Calculated electron affinity and mean nearest-neighbour distance for single layers that contain selenium

Here are 10 single layers that contain selenium. The electron affinity and mean nearest-neighbour distance in each row come from PBEsol calculations run in GPAW.

| crystal | electron affinity (eV) | mean nearest-neighbour distance (Å) |
|---|---|---|
| Zr3TiSe4S4 | 5.45 | 2.52 |
| ZrPtSn2Se4S4 | 5.31 | 2.51 |
| ZrHfSe3S | 5.26 | 2.60 |
| Hf2SeS3 | 5.20 | 2.55 |
| SrBi2Se4 | 5.01 | 2.94 |
| Bi3Sb3Te2Se3S4 | 4.89 | 2.78 |
| GeSnSb4Te4Se4 | 4.74 | 2.85 |
| NbReSe4 | 4.08 | 2.51 |
| GaIn5Te3Se3 | 4.07 | 2.63 |
| Ga2InSe3 | 3.84 | 2.49 |

No clear link between the mean nearest-neighbour distance and the electron affinity shows up in these rows. The mean nearest-neighbour distance ranges from 2.49 Å for Ga2InSe3 up to 2.94 Å for SrBi2Se4. The mean nearest-neighbour distance of Zr3TiSe4S4 is 2.52 Å, that of NbReSe4 2.51 Å, close to each other. Yet the electron affinity is 5.45 eV for Zr3TiSe4S4 and 4.08 eV for NbReSe4.